## Computed distance to the site's neighbours and change in volume per atom for a set of point defects in crystals that contain titanium

The table below lists the distance to the site's neighbours and change in volume per atom of 17 point defects in crystals that contain titanium, as calculated with r2SCAN+D3(BJ) in the unnamed code.

```
crystal    crystal structure                                             defect  mean distance to neighbours (Å)  change in volume (%)
Ti                      Cmmm  8.33% Hf, +3% biaxial strain in the (10-10) plane                             3.03                   1.5
TiTe2              CdI2 type                         Sc-doped, cell of 27 atoms                             2.86                   1.3
ZrTiSe4                 P2/m                         Sb-doped, cell of 24 atoms                             2.83                  -0.5
Ti2GaC              P6_3/mmc                                             25% Si                             2.68                   4.7
TiSe2              CdI2 type                         Mg-doped, cell of 27 atoms                             2.65                   0.1
SrTiO3                I4/mcm                         Zr-doped, cell of 40 atoms                             2.59                  -1.5
TiS2                   Fd-3m                                           12.5% Se                             2.55                   1.8
TiSnSe2S2               P3m1                         Ta-doped, cell of 24 atoms                             2.54                  -0.2
Ti3SeS5                 P3m1                         Cl-doped, cell of 36 atoms                             2.53                   0.3
TiS3                  P2_1/m                          N-doped, cell of 32 atoms                             2.33                  -0.4
Ti4Bi2O11               C2/m                          P-doped, cell of 34 atoms                             2.20                   4.9
CaTiO3                  Pnma                         Bi-doped, cell of 40 atoms                             2.16                   3.9
Ti4AlN3             P6_3/mmc                                            16.7% C                             2.12                   0.8
ZrHfTiS6                P3m1                          N-doped, cell of 36 atoms                             2.06                  -2.1
Zr3TiO8                I-42m                         Hf-doped, cell of 48 atoms                             2.04                  -0.1
Sr2HfTiO6               I4/m                         Nb-doped, cell of 40 atoms                             2.00                  -0.5
Sr2TiO4               I4/mmm                         Ta-doped, cell of 63 atoms                             1.97                   0.9
```

No tendency linking the distance to the site's neighbours to the change in volume per atom could be identified from these data. Of the crystals listed, Ti with 8.33% Hf has the largest distance to the site's neighbours, 3.03 Å, and Ta-doped Sr2TiO4 has the smallest distance to the site's neighbours, 1.97 Å. For the subset of 6 crystals that contain oxygen, the average distance to the site's neighbours amounts to 2.16 Å, whereas the other crystals average 2.56 Å.